### Work function and density of states near the Fermi level of films with (100) faces

The work function and density of states near the Fermi level in this table were calculated for 8 films with (100) faces with PBE. The calculations were run in PySCF. Structural relaxation had been done earlier, with PBEsol.

| crystal | crystal structure | film | work function (eV) | DOS within 0.2 eV of the Fermi level (states/eV per atom) |
|---|---|---|---|---|
| HfMoSi(100) | Pnma | 3.5 Å | 3.389 | 0.9 |
| WMo5(100) | P2/m | 8.2 Å | 3.591 | 0.7 |
| La2Sb2PTe(100) | – | 9 Å, P at the surface | 4.274 | 0.6 |
| Pt2Si(100) | I4/mmm | 7.9 Å | 5.266 | 0.5 |
| HfTiSi2(100) | – | 7 Å, Hf at the surface | 3.736 | 0.5 |
| Pd2SiGe(100) | Pmn2_1 | 3.4 Å | 4.569 | 0.4 |
| InAu3(100) | Pmmn | 9.4 Å | 4.778 | 0.4 |
| Pt4Si3Ge(100) | – | 11 Å, Ge at the surface | 4.620 | 0.3 |

In general, the density of states near the Fermi level tends to be lower where the work function is larger, though not in every case. Not every pair follows the pattern. For Pt2Si(100) and Pd2SiGe(100), the work functions are 5.266 eV and 4.569 eV, so Pt2Si(100) has the larger work function, yet the densities of states near the Fermi level are 0.5 states/eV per atom and 0.4 states/eV per atom, and the density of states near the Fermi level of Pt2Si(100) is the higher one. Among these crystals, Pt2Si(100) has the largest work function, at 5.266 eV, and HfMoSi(100) the smallest, at 3.389 eV.